This table lists 18 films that contain lanthanum together with their mean nearest-neighbour distance, work function and density of states near the Fermi level, each computed with PBEsol as implemented in the unnamed code.

\begin{tabular}{lrrrrr}
\hline
crystal & crystal structure & film & mean nearest-neighbour distance (Å) & work function (eV) & DOS within 0.2 eV of the Fermi level (states/eV per atom) \\
\hline
LaNiBN(001) & P4/nmm & 14.7 Å & 1.8947 & 2.177 & 0.52 \\
La2InNi2(100) & P4/mbm & 7.5 Å & 2.5744 & 2.664 & 0.72 \\
La2C3I(001) & – & 13 Å, I at the surface & 2.0193 & 2.862 & 0.32 \\
Na2LaSn(100) & – & 10 Å, La at the surface & 3.2048 & 2.875 & 0.95 \\
LaLu(11-20) & – & 11 Å, La at the surface & 3.4005 & 2.916 & 1.71 \\
Th8La2Al5(101) & – & 11 Å, La at the surface & 3.0325 & 2.935 & 1.24 \\
LaCoSi(100) & – & 8 Å, Si at the surface & 2.4367 & 3.056 & 0.57 \\
La3InCu6Au2(110) & – & 7 Å, Au at the surface & 2.7330 & 3.110 & 0.63 \\
LaInCu2(110) & – & 7 Å, In at the surface & 2.7761 & 3.231 & 0.64 \\
LaAg2(110) & Imma & 8.0 Å & 2.8649 & 3.353 & 0.90 \\
La2GaIn(110) & P4/mmm & 8.0 Å & 3.1902 & 3.399 & 1.05 \\
LaNiBP(100) & P4/nmm & 10.1 Å & 2.1495 & 3.506 & 0.43 \\
LaBi2(110) & Cmce & 9.2 Å & 3.1871 & 3.518 & 0.81 \\
La5As4P(010) & Immm & 9.1 Å & 2.9857 & 3.697 & 0.05 \\
LaNi2P2(100) & I4/mmm & 7.9 Å & 2.3381 & 3.918 & 0.68 \\
LaC2(001) & I4/mmm & 13.1 Å & 1.7095 & 4.101 & 0.33 \\
LaRu2As2(100) & I4/mmm & 8.4 Å & 2.5216 & 4.104 & 0.71 \\
La2Co2Se2O3(100) & I4/mmm & 4.0 Å & 2.2337 & 4.386 & 0.68 \\
\hline
\end{tabular}

On the whole, the data show a positive tendency, with a larger mean nearest-neighbour distance mostly found alongside a higher density of states near the Fermi level. One exception is La2Co2Se2O3(100) relative to La5As4P(010). The density of states near the Fermi level is 0.68 states/eV per atom for La2Co2Se2O3(100) and 0.05 states/eV per atom for La5As4P(010), but the mean nearest-neighbour distance of La2Co2Se2O3(100), 2.2337 Å, is smaller than the 2.9857 Å of La5As4P(010). Of the crystals considered, LaLu(11-20) has the largest mean nearest-neighbour distance, at 3.4005 Å, whereas LaC2(001) has the smallest, at 1.7095 Å.